Table of electron affinity, minimum direct gap and ionisation energy for films with (100) faces that contain oxygen

This table holds 15 films with (100) faces that contain oxygen. Each row gives the electron affinity, minimum direct gap and ionisation energy, calculated with HSE06@PBE in GPAW. The geometries are those relaxed with PBE, not with the method used for the values.

```
crystal,crystal structure,film,electron affinity (eV),minimum direct gap (eV),ionisation energy (eV)
HfSnO4(100),P-42_1m,9.7 Å,5.123,4.0,9.12
GeSnO4(100),Cmmm,6.5 Å,7.011,2.5,9.52
Y2Si3N4O3(100),P-42_1m,11.5 Å,2.492,2.9,5.36
ZrHfO4(100),Pmmn,3.6 Å,1.878,5.6,7.41
SnO2(100),Pbcn,9.6 Å,6.786,2.6,9.31
MgTa2O6(100),P4_2/mnm,9.5 Å,4.203,5.1,9.29
ZnO(100),P4_2/mnm,5.6 Å,3.850,3.1,7.00
AlBiO3(100),C2/m,11.8 Å,3.238,3.8,6.90
CsClO3(100),Pmn2_1,13.1 Å,0.817,6.8,7.37
Na2HgO2(100),I4/mmm,6.9 Å,2.103,2.4,4.53
Sr2MgB2O6(100),C2/m,8.0 Å,0.969,4.8,5.74
Na4ZrCO6(100),C2,9.3 Å,1.281,4.5,5.63
ZnSnO3(100),C2/m,19.0 Å,5.356,2.3,7.60
MgTaNbO6(100),P4_2nm,9.5 Å,4.334,4.8,9.16
InHO2(100),Pmn2_1,6.7 Å,4.924,3.2,8.05
```

The ionisation energy of GeSnO4(100) is 9.52 eV. This is the highest value here. The lowest value belongs to Na2HgO2(100), at 4.53 eV. Crystals with a higher ionisation energy mostly have a larger electron affinity as well. An exception is CsClO3(100) against Y2Si3N4O3(100): CsClO3(100) has the higher ionisation energy of the two (7.37 eV against 5.36 eV), yet its electron affinity of 0.817 eV is smaller than that of Y2Si3N4O3(100) (2.492 eV). Compare SnO2(100) with MgTa2O6(100). The ionisation energy is almost equal (9.31 eV and 9.29 eV). The electron affinity is not (6.786 eV and 4.203 eV).